# Point defects in crystals that contain bromine: maximum gap near the Fermi level and change in volume per atom

The following table gathers the maximum gap near the Fermi level and change in volume per atom of 8 point defects in crystals that contain bromine. All values come from calculations with rev-vdW-DF2, carried out in VASP 6.6.1.

| crystal | crystal structure | defect | max. gap near the Fermi level (eV) | change in volume (%) |
|---|---|---|---|---|
| Ga2AsBr | R3m | 25% S, −0.5% biaxial strain in the (0001) plane | 0.96 | -4.373 |
| TiBr3 | R-3 | 12.5% Mn | 0.91 | 0.989 |
| BiSBr | Pnma | Cl-doped, cell of 24 atoms | 1.84 | -0.722 |
| InBr | Cmcm | 25% S | 0.43 | -6.741 |
| NbBr4 | C2/m | 4.17% Te | 0.66 | 1.280 |
| BeBr2 | Ibam | 25% Se | 3.44 | -5.040 |
| AuBr | P4_2/ncm | 6.25% Pt | 0.95 | -1.470 |
| BrF3 | Cmc2_1 | 12.5% Te | 2.12 | 2.115 |

Within this set of crystals, the maximum gap near the Fermi level and the change in volume per atom vary without any clear connection between them.